The table lists mean nearest-neighbour distance and minimum direct gap for 18 crystals of space group P3m1, calculated at the r2SCAN+D3(BJ) level with the unnamed plane-wave code.

```
crystal	mean nearest-neighbour distance (Å)	minimum direct gap (eV)
GeC	1.9701	3.617
Zn2BeTeSe2	2.3629	1.948
SiSeS	2.3678	1.806
Zn4Hg4SeS7	2.4082	0.509
AlGa2As3	2.4421	1.377
WMoSe2S2	2.4463	1.482
Al3Ga5Se8	2.4482	1.812
AlGa2SbAs2	2.4771	0.153
Zn5CdTe5O	2.4846	0.284
Mo2Se3S	2.4849	1.200
W2Se3S	2.4884	1.330
HfPtSe3S	2.5450	1.276
Mo2TeSe3	2.5609	1.059
Cd4Te2SeS	2.6630	0.597
Cd3Te2Se	2.7302	0.727
PTeI	2.7846	0.997
SbAs5Te7Se2	2.8365	0.147
Bi5SbTe7Se2	3.0434	0.228
```

The mean nearest-neighbour distance ranges from 1.9701 Å for GeC to 3.0434 Å for Bi5SbTe7Se2. Where the minimum direct gap is larger, the mean nearest-neighbour distance is usually smaller.

Compared with Zn4Hg4SeS7, W2Se3S has a larger minimum direct gap, 1.330 eV against 0.509 eV, but a larger mean nearest-neighbour distance, 2.4884 Å against 2.4082 Å. Likewise, the larger minimum direct gap of PTeI relative to AlGa2SbAs2 (0.997 eV vs. 0.153 eV) coincides with a larger mean nearest-neighbour distance (2.7846 Å vs. 2.4771 Å).